This table records the formation energy and mean nearest-neighbour distance calculated for 19 crystals that contain hafnium. Quantum ESPRESSO was used with PBE throughout.

```
crystal             formation energy (eV/atom)  mean nearest-neighbour distance (Å)
ZrHfSiGeO8 (I-4m2)                     -2.8517                                 1.77
HfO2 (C2/m)                            -3.5041                                 2.01
HfSnO4 (P2_1/m)                        -2.4401                                 2.05
HfNbO4 (P-4m2)                         -2.8720                                 2.05
ZrHf3O8 (Amm2)                         -3.4684                                 2.06
HfSnO4 (C2/m)                          -2.4891                                 2.07
ZrHfO4 (Pban)                          -3.4469                                 2.07
HfTi4N5 (I4/m)                         -1.7258                                 2.11
Hf3Ti5N8 (P4mm)                        -1.7143                                 2.12
HfTi5C3N3 (Pm)                         -1.3324                                 2.14
Sr2HfRuO6 (P4/mmm)                     -2.5534                                 2.17
HfNb4N5 (I4/mmm)                       -1.1685                                 2.21
ZrHfTaN3 (P2_1/m)                      -1.4701                                 2.23
ZrHfNbN3 (P3m1)                        -1.4969                                 2.24
Hf3CN2 (Immm)                          -1.5442                                 2.28
HfWSiC (R3m)                           -0.3142                                 2.30
ZrHf2C3 (P-3m1)                        -0.9696                                 2.33
Hf2PC (P-3m1)                          -0.9307                                 2.42
HfTaSi4 (F222)                         -0.4792                                 2.60
```

Crystals with a higher formation energy mostly had a larger mean nearest-neighbour distance as well. ZrHfSiGeO8 and ZrHf3O8 went against this. With a formation energy of -2.8517 eV/atom, ZrHfSiGeO8 exceeded ZrHf3O8, at -3.4684 eV/atom, yet the mean nearest-neighbour distance of ZrHfSiGeO8 was 1.77 Å and thus smaller than the 2.06 Å of ZrHf3O8.

No crystal in the table had a formation energy above that of HfWSiC, which was -0.3142 eV/atom, or below that of HfO2, which was -3.5041 eV/atom. Splitting the table into the 8 crystals that contain oxygen and the rest gave mean formation energies of -2.9532 eV/atom and -1.1951 eV/atom.